## Table of volume per atom and density for crystals that contain nitrogen

Calculations with LDA, run in SIESTA 5.4.2, provide the volume per atom and density of the 13 crystals that contain nitrogen below.

<table>
<tr><th>crystal</th><th>structure</th><th>volume per atom (Å³)</th><th>density (g/cm³)</th></tr>
<tr><td>BN</td><td>P6_3/mmc</td><td>8.54</td><td>2.412</td></tr>
<tr><td>ScAl2N3</td><td>Immm</td><td>9.16</td><td>4.260</td></tr>
<tr><td>MoN2</td><td>P6_3/mmc</td><td>9.23</td><td>7.436</td></tr>
<tr><td>HfTi7N8</td><td>P2/m</td><td>9.43</td><td>6.884</td></tr>
<tr><td>Hf2Ti2NbN5</td><td>Cm</td><td>10.26</td><td>9.968</td></tr>
<tr><td>TaN</td><td>WC type</td><td>10.40</td><td>15.568</td></tr>
<tr><td>LiTi2N3</td><td>Cmcm</td><td>10.73</td><td>3.733</td></tr>
<tr><td>Y3Sc3GaN7</td><td>R3m</td><td>12.00</td><td>5.630</td></tr>
<tr><td>AsNO</td><td>Cc</td><td>14.29</td><td>4.063</td></tr>
<tr><td>Ga2PN</td><td>R3m</td><td>15.35</td><td>4.989</td></tr>
<tr><td>ScAuIN</td><td>R3m</td><td>18.01</td><td>8.825</td></tr>
<tr><td>GaIn5As4N2</td><td>P1</td><td>21.94</td><td>6.128</td></tr>
<tr><td>Sr2BrN</td><td>R-3m</td><td>22.98</td><td>4.863</td></tr>
</table>

TaN shows the highest density in the table, at 15.568 g/cm³, while BN shows the lowest density, at 2.412 g/cm³. No clear pattern connects the densities in this table with the volumes per atom. The mean atomic mass divided by the volume per atom gives the density. The factor 1.6605 converts from u per Å³ to g/cm³. LDA tends to give slightly smaller volumes than measurement, and correspondingly slightly higher densities. Whether all of these crystals can be made does not follow from such calculations. Some exist only on paper.